### Calculated Fermi velocity and density of states near the Fermi level for crystals that contain niobium

Listed below are 9 crystals that contain niobium together with their Fermi velocity and density of states near the Fermi level. The values come from SCAN calculations performed in GPAW. The crystal structures used here had previously been relaxed with PBE. The mean atomic mass column follows from the formula of each crystal and is included for reference.

| crystal | structure | mean Fermi velocity (×10⁵ m/s) | mean atomic mass (u) | DOS within 0.2 eV of the Fermi level (states/eV per atom) |
|---|---|---|---|---|
| NbAlC2 | R-3m | 7.322 | 36.0 | 0.2 |
| TaNbC2 | R-3m | 7.725 | 74.5 | 0.3 |
| NbW2 | I4/mmm | 8.375 | 153.5 | 0.4 |
| NbC | zinc blende | 6.076 | 52.5 | 0.4 |
| NbSnPbC | P3m1 | 4.304 | 107.7 | 0.6 |
| TaNbMo2 | P2/m | 6.097 | 116.4 | 0.7 |
| Nb2SeS | P-6m2 | 4.955 | 74.2 | 0.7 |
| TaNbC2 | P-6m2 | 3.419 | 74.5 | 0.8 |
| NbCu | R-3m | 5.625 | 78.2 | 0.8 |

In general, the density of states near the Fermi level falls as the Fermi velocity rises, though not in every case. NbW2 and NbAlC2 run counter to this tendency. NbW2 has the higher Fermi velocity of the two, 8.375 ×10⁵ m/s against 7.322 ×10⁵ m/s, but a higher density of states near the Fermi level, 0.4 states/eV per atom against 0.2 states/eV per atom. NbC and TaNbMo2 have nearly the same Fermi velocity (6.076 ×10⁵ m/s and 6.097 ×10⁵ m/s) but clearly different densities of states near the Fermi level (0.4 states/eV per atom and 0.7 states/eV per atom).